Crystals of three elements: density and volume per atom

The table below lists density and volume per atom for 8 crystals of three elements. All values were calculated with PBEsol in the unnamed code.

```
crystal	density (g/cm³)	volume per atom (Å³)
NaMgSb (P6_3mc)	3.0	31.703
W2MoS9 (Cmmm)	3.8	27.271
ZrTiSn2 (Pmn2_1)	7.4	21.030
GaAlP2 (I-42d)	3.2	20.299
AlRh2Mo (P4/mmm)	10.0	13.698
BaRuO3 (P6_3/mmc)	7.2	13.164
GeSn2C5 (P3m1)	6.1	12.557
Hf3WC4 (P4/mmm)	13.7	11.621
```

The volume per atom ranges from 11.621 Å³ for Hf3WC4 to 31.703 Å³ for NaMgSb. Sorting by volume per atom roughly reverses the order by density. A larger volume per atom mostly means a lower density. ZrTiSn2 and GeSn2C5 go against this. ZrTiSn2 has the larger volume per atom (21.030 Å³ against 12.557 Å³), yet its density is higher: 7.4 g/cm³ against 6.1 g/cm³. The mean atomic mass of ZrTiSn2 is 94.1 u. For GeSn2C5 it is 46.3 u. This is why ZrTiSn2 is denser, even with a larger volume per atom. Density equals mean atomic mass divided by volume per atom.